For 9 crystals of two elements, the minimum optical phonon frequency, volume per atom and maximum zone-centre phonon frequency without LO shift were determined by calculation. The method was CHGNet 0.3.0 and the code was the chgnet package.

| crystal | min. optical phonon at Γ (cm⁻¹) | volume per atom (Å³) | max. phonon at Γ, no LO shift (cm⁻¹) |
|---|---|---|---|
| ThRu2 (cubic Laves) | −92.1 | 18.78 | 47.1 |
| PbTe (NiAs type) | 17.4 | 35.56 | 87.0 |
| GaAs (wurtzite) | 23.9 | 23.97 | 109.0 |
| YCo2 (cubic Laves) | 62.6 | 15.30 | 135.7 |
| FePt3 (Cu3Au type) | 75.1 | 14.75 | 148.3 |
| CoSi2 (fluorite) | 56.7 | 12.86 | 177.4 |
| Si3Sn (P3m1) | 48.7 | 23.81 | 343.5 |
| Si7C (I-42m) | 110.9 | 17.25 | 553.0 |
| TiH2 (fluorite) | 599.1 | 7.19 | 749.0 |

On the whole, the data show a positive tendency, with a higher minimum optical phonon frequency mostly found alongside a higher maximum zone-centre phonon frequency without LO shift. One exception is Si3Sn relative to YCo2. The maximum zone-centre phonon frequency without LO shift is 343.5 cm⁻¹ for Si3Sn and 135.7 cm⁻¹ for YCo2, but the minimum optical phonon frequency of Si3Sn, 48.7 cm⁻¹, is lower than the 62.6 cm⁻¹ of YCo2. TiH2 shows the highest maximum zone-centre phonon frequency without LO shift of the set (749.0 cm⁻¹). At the other end lies ThRu2, with 47.1 cm⁻¹. Imaginary phonon frequencies appear in the table as negative values. Their occurrence demonstrates that the structure is not stable in the form considered.